# Crystals that contain copper: minimum direct gaps

Below you'll find minimum direct gaps for 11 crystals that contain copper. These are calculated values. I used GPAW 26.7.0 with PBE+D3(BJ). I didn't relax the structures with the method used here. They had been relaxed with PBE beforehand. The mean atomic mass is not a result of the runs. It comes from the formula.

```
crystal                mean atomic mass (u)  minimum direct gap (eV)
CaCu2O2 (I4_1/amd)                    39.83                     1.55
Cu2ICl (Pmc2_1)                       72.36                     0.52
CuAgBr2 (R3m)                         82.81                     0.38
Cu3TeS3Cl (R3m)                       56.23                     0.88
Cu2O (Pn-3m)                          47.70                     0.49
AlGa3Cu4O8 (P-3m1)                    38.65                     1.64
Cu2SnO3 (Cc)                          48.97                     0.35
CuSbS2 (Pnma)                         62.36                     0.76
CuP2 (P2_1/c)                         41.83                     0.87
LiCuH2 (I-42d)                        18.13                     2.58
GaCuAsCl (I2_12_12_1)                 60.91                     0.34
```

- Crystals with a higher mean atomic mass mostly have a smaller minimum direct gap. It's a tendency, not a rule.
- Compare Cu2ICl with Cu2SnO3. Cu2ICl has a higher mean atomic mass (72.36 u against 48.97 u). Its minimum direct gap, though, is larger: 0.52 eV against 0.35 eV.
- The minimum direct gap ranges from 0.34 eV for GaCuAsCl to 2.58 eV for LiCuH2.